The 8 crystals of three elements in the table were treated with PET-OMat-S in UPET 0.3.1, and their mean nearest-neighbour distances are given as calculated. Unlike the other columns, the mean atomic mass comes from the formula, not from the calculations.

| crystal | mean atomic mass (u) | mean nearest-neighbour distance (Å) |
|---|---|---|
| TiAgIr2 (P4/mmm) | 135.04 | 2.755 |
| GaAuSe2 (P-3m1) | 106.16 | 2.739 |
| Cu2PdSn (Pmn2_1) | 88.06 | 2.708 |
| In4SbP3 (P3m1) | 84.25 | 2.614 |
| ZnSnS2 (P-4m2) | 62.05 | 2.500 |
| VSnO4 (Cmmm) | 38.94 | 1.981 |
| Li7BiO6 (R3) | 25.25 | 1.950 |
| Al3InN4 (Pm) | 31.47 | 1.925 |

The smallest mean nearest-neighbour distance, 1.925 Å, belongs to Al3InN4, and the largest, 2.755 Å, to TiAgIr2. Crystals with a larger mean nearest-neighbour distance tend to have a higher mean atomic mass as well. The trend does not hold for Li7BiO6 relative to Al3InN4. The mean nearest-neighbour distance is larger for Li7BiO6 (1.950 Å) than for Al3InN4 (1.925 Å), while the mean atomic mass is lower for Li7BiO6 (25.25 u) than for Al3InN4 (31.47 u).